Calculations with PET-OMAD-S in UPET yielded the formation energy and Young's modulus of 10 crystals of three elements, which are listed below.

```
crystal	structure	formation energy (eV/atom)	Young's modulus (GPa)
Mg3Cd5Si4	P-43m	0.04	67.80
AuPdPb4	I422	-0.14	42.40
GaBP2	P3m1	-0.16	164.25
AlCuTe2	I-42d	-0.28	56.70
TiTa4Ru5	P4/mmm	-0.40	204.50
CaCuPt4	Cmmm	-0.47	179.42
Zn3TeS2	Cmc2_1	-0.66	78.17
HfNbSi2	Pmc2_1	-0.78	238.58
CaPbS2	R-3m	-1.36	82.97
Y3TiN4	Pm-3m	-1.73	329.05
```

Among the crystals considered, Mg3Cd5Si4 has the highest formation energy (0.04 eV/atom) and Y3TiN4 the lowest (-1.73 eV/atom). The formation energy tends to be lower where the Young's modulus is higher, although the trend is not strict. An exception is TiTa4Ru5: its Young's modulus (204.50 GPa) is higher than that of CaPbS2 (82.97 GPa), yet its formation energy (-0.40 eV/atom) is higher than that of CaPbS2 (-1.36 eV/atom).